Crystals of space group P4/mmm compared by density and volume per atom

The table lists the density and volume per atom of 10 crystals of space group P4/mmm, calculated with PBE in VASP.

| crystal | density (g/cm³) | volume per atom (Å³) |
|---|---|---|
| YPbPTe | 6.526 | 28.926 |
| AgSbTe2 | 7.028 | 28.637 |
| Ba2TaAlSe6 | 5.893 | 26.950 |
| BaGa3In4 | 6.226 | 26.862 |
| Sr2NbPbO6 | 6.245 | 15.191 |
| AlTlNi2 | 9.924 | 14.589 |
| PrVSO2 | 5.830 | 14.579 |
| BaSr2Nb3O9 | 5.975 | 13.623 |
| Cu5Pt | 11.188 | 12.686 |
| NaLiH2 | 1.169 | 11.342 |

At 28.926 Å³, the volume per atom of YPbPTe is the largest in the table. At 11.342 Å³, that of NaLiH2 is the smallest. Across these crystals, the density varies without a clear dependence on the volume per atom.

Density is the mean atomic mass divided by the volume per atom. With mass in u and volume in Å³, multiplying by 1.6605 gives g/cm³. For AlTlNi2 the volume per atom is 14.589 Å³, for PrVSO2 it is 14.579 Å³, almost the same. The density, by contrast, is 9.924 g/cm³ for AlTlNi2 and 5.830 g/cm³ for PrVSO2.